Calculations with PET-OMat-S+D3(BJ) in UPET supply the formation energy and mean nearest-neighbour distance of 10 crystals that contain niobium, which the following table sets side by side. The mean atomic mass does not come from the calculations. It follows directly from the chemical formula.

| crystal | structure | mean atomic mass (u) | formation energy (eV/atom) | mean nearest-neighbour distance (Å) |
|---|---|---|---|---|
| NbRuBi | half-Heusler | 134.32 | -0.01 | 2.71 |
| TaNbSb2 | Cc | 129.34 | -0.08 | 2.77 |
| NbBiBr8 | C2/m | 94.11 | -1.00 | 2.61 |
| TaNbP2 | Imm2 | 83.95 | -1.03 | 2.51 |
| NbBiC2 | R3m | 81.48 | 0.84 | 2.13 |
| NbAs2 | C2/m | 80.92 | -0.52 | 2.60 |
| TaNbN2 | C2 | 75.47 | -1.25 | 2.21 |
| NbRuP | half-Heusler | 74.98 | -0.52 | 2.51 |
| NbSeSBr2 | P-1 | 72.75 | -0.98 | 2.47 |
| NbInC2 | P6_3mc | 57.94 | 0.60 | 2.06 |

TaNbSb2 has the largest mean nearest-neighbour distance in the table, 2.77 Å, while NbInC2 has the smallest, 2.06 Å. Crystals with a larger mean nearest-neighbour distance mostly have a higher mean atomic mass as well. The trend does not hold for NbRuP and NbBiC2. The mean nearest-neighbour distance of NbRuP (2.51 Å) exceeds that of NbBiC2 (2.13 Å), while the mean atomic mass of NbRuP (74.98 u) is lower than the 81.48 u of NbBiC2.